# Calculated elastic constant C11, volume per atom, elastic constant C44 and shear modulus of crystals of three elements

For 15 crystals of three elements, the elastic constant C11, volume per atom, elastic constant C44 and shear modulus given below were obtained from PBE calculations carried out in the unnamed plane-wave code.

| crystal | structure | C11 (GPa) | volume per atom (Å³) | C44 (GPa) | shear modulus (GPa) |
|---|---|---|---|---|---|
| AlBO3 | R-3c | 477.05 | 8.2 | 103.83 | 134 |
| HfGeO4 | I4_1/a | 397.15 | 10.6 | 70.08 | 90 |
| Lu4Ti3O12 | R-3 | 340.43 | 11.4 | 101.75 | 89 |
| GaInO3 | R32 | 295.64 | 11.6 | 59.96 | 69 |
| GaFe2Co | P4/mmm | 212.48 | 12.0 | 98.93 | 63 |
| ZnPtF6 | R-3 | 54.56 | 13.3 | 36.23 | 23 |
| MoSiAs | P4/nmm | 238.50 | 15.6 | 87.24 | 85 |
| ZrSO | P2_13 | 199.22 | 15.8 | 53.33 | 52 |
| TaNbRu2 | P4/mmm | 397.41 | 16.1 | 72.85 | 82 |
| In2CS | R3m | 123.39 | 21.6 | 19.74 | 28 |
| SnSiO4 | P-3m1 | 126.40 | 22.3 | 13.52 | 24 |
| MgAuSn | half-Heusler | 96.35 | 23.0 | 30.91 | 27 |
| MnSn3Te4 | Pm-3m | 114.13 | 31.0 | 15.70 | 26 |
| Na3CuBr4 | P-43m | 20.87 | 32.4 | 4.97 | 4 |
| ZnCdTe2 | R3m | 62.65 | 32.8 | 14.91 | 17 |

A higher elastic constant C44 is, for most entries, accompanied by a smaller volume per atom. This does not apply to every pair. GaFe2Co has a higher elastic constant C44 than HfGeO4 (98.93 GPa and 70.08 GPa) and nevertheless a larger volume per atom (12.0 Å³ and 10.6 Å³).

The volume per atom ranges from 8.2 Å³ for AlBO3 to 32.8 Å³ for ZnCdTe2. The mean volume per atom is 13.3 Å³ for the 6 crystals that contain oxygen and 22.0 Å³ for all other crystals in the table. PBE usually gives volumes slightly larger than measured, and therefore densities that are slightly too low.